For 10 crystals that contain aluminium, the table gives density, mean nearest-neighbour distance and formation energy. The values come from AM05 calculations that I run in VASP. I include the mean atomic mass for comparison, but it comes straight from the formula, not from the calculations.

```
crystal,structure,mean atomic mass (u),density (g/cm³),mean nearest-neighbour distance (Å),formation energy (eV/atom)
Al6Ni2PtRh3,P4mm,65.3,8.4,2.5371,-0.910
Al6CoRh2Ru3,Cmmm,60.8,7.9,2.5386,-0.781
AlPt3,Cu3Au type,153.1,17.6,2.7327,-0.706
Sc3Al3Ga2Ni,P-62m,46.0,4.6,2.6027,-0.696
VAl3,I4/mmm,33.0,3.8,2.6433,-0.291
TiAl,WC type,37.4,3.8,2.8355,-0.257
Al2Au,CdI2 type,83.6,8.4,2.6695,-0.224
AlCoAgPt,F-43m,97.2,11.7,2.6168,-0.193
AlCo2Mo,Cmmm,60.2,8.3,2.5294,-0.174
AlGa4,P4/nbm,61.2,5.6,2.6348,0.050
```

The formation energy ranges from −0.910 eV/atom for Al6Ni2PtRh3 up to 0.050 eV/atom for AlGa4. I see no clear relation between the mean nearest-neighbour distance and the formation energy in this table. The mean nearest-neighbour distance hardly separates Al6CoRh2Ru3 (2.5386 Å) from AlCo2Mo (2.5294 Å), while the formation energy does: −0.781 eV/atom for Al6CoRh2Ru3, −0.174 eV/atom for AlCo2Mo. These calculations do not show whether all of these crystals can be made, and some of them exist only on paper.